This table lists the lattice parameter b, mean nearest-neighbour distance and density of 10 crystals of space group Pmn2_1. We calculate all values with Stillinger-Weber in LAMMPS 22 Jul 2025.

```
crystal     b (Å)  mean nearest-neighbour distance (Å)  density (g/cm³)
Hg2TeS       7.59                                2.603             8.02
Hg2SeS       7.32                                2.561             8.00
HgCdTe2      7.92                                2.799             6.97
ZnHgS2       6.85                                2.394             6.13
ZnCdTe2      7.68                                2.684             5.79
ZnCdSe2      7.15                                2.493             5.55
Cd2TeS       8.76                                2.594             5.49
Zn2TeSe      7.26                                2.509             5.47
ZnCd2TeSeS   8.48                                2.533             5.45
CdZnS2       6.81                                2.392             4.52
```

CdZnS2 shows the smallest lattice parameter b (6.81 Å), while Cd2TeS shows the largest (8.76 Å). A larger lattice parameter b generally goes with a larger mean nearest-neighbour distance in this table.

Compare ZnCd2TeSeS with Hg2TeS: ZnCd2TeSeS has a larger lattice parameter b (8.48 Å against 7.59 Å), and still its mean nearest-neighbour distance is smaller (2.533 Å against 2.603 Å). The mean lattice parameter b is 7.95 Å among the 6 crystals that contain tellurium and 7.03 Å among the others.